### Crystals of space group Pm that contain germanium: volume per atom and formation energy

Each row gives the calculated volume per atom and formation energy of one of 10 crystals of space group Pm that contain germanium (PBEsol, GPAW).

```
crystal      volume per atom (Å³)  formation energy (eV/atom)
CsRbGe2Br6                   35.5                       -1.22
Si5Ge5Pb2                    24.2                        0.20
Ge6Te2Se3S                   22.7                       -0.20
Si4Ge3Sn                     22.6                        0.07
Pt4SiGe3                     15.9                       -0.56
ZrPt3Si3Ge                   15.8                       -0.60
Co2NiIrGe4                   13.6                       -0.32
Ni2Ir2Si3Ge                  13.5                       -0.59
Ni8SiGe7                     13.0                       -0.40
Ni4Si3Ge                     12.2                       -0.53
```

The formation energy is highest for Si5Ge5Pb2, at 0.20 eV/atom, and lowest for CsRbGe2Br6, at -1.22 eV/atom. These data show no clear trend of formation energy with volume per atom.